Calculated maximum shift of a host atom and maximum gap near the Fermi level of point defects in crystals that contain sodium

Listed below are the maximum shift of a host atom and maximum gap near the Fermi level of 10 point defects in crystals that contain sodium, as calculated in the unnamed plane-wave code with PBEsol.

| crystal | crystal structure | defect | max. shift of a host atom (Å) | max. gap near the Fermi level (eV) |
|---|---|---|---|---|
| Na2SO4 | Fddd | Na interstitial, cell of 43 atoms | 0.47 | 4.94 |
| KNaLi6Pb2O8 | P1 | Na interstitial, cell of 37 atoms | 1.24 | 1.83 |
| Na3Ag2Cl5 | Immm | Na interstitial, cell of 31 atoms | 3.40 | 1.50 |
| ThNa2F6 | P-62m | O interstitial, cell of 28 atoms | 0.96 | 3.54 |
| Na2MnCl4 | Pbam | Mn vacancy, cell of 27 atoms | 0.32 | 0.41 |
| Na2AlNiF7 | Imma | Li interstitial, cell of 45 atoms | 0.49 | 1.30 |
| NaMgF3 | Pnma | F vacancy (4-fold site), cell of 39 atoms | 0.07 | 5.22 |
| Na3Li3CdBr8 | C2/m | Cd-on-Na antisite (site 1 of 2), cell of 30 atoms | 0.06 | 2.92 |
| Na3LiAl4O8 | C2 | O vacancy (site 3 of 4), cell of 31 atoms | 0.40 | 2.76 |
| Na2BrF | R-3m | Na interstitial, cell of 53 atoms | 1.68 | 3.09 |

Within this table, the maximum shift of a host atom and the maximum gap near the Fermi level show no clear relation to each other. Of the crystals in the table, the Na interstitial in Na3Ag2Cl5 has the largest maximum shift of a host atom (3.40 Å) and the Cd-on-Na antisite in Na3Li3CdBr8 the smallest (0.06 Å).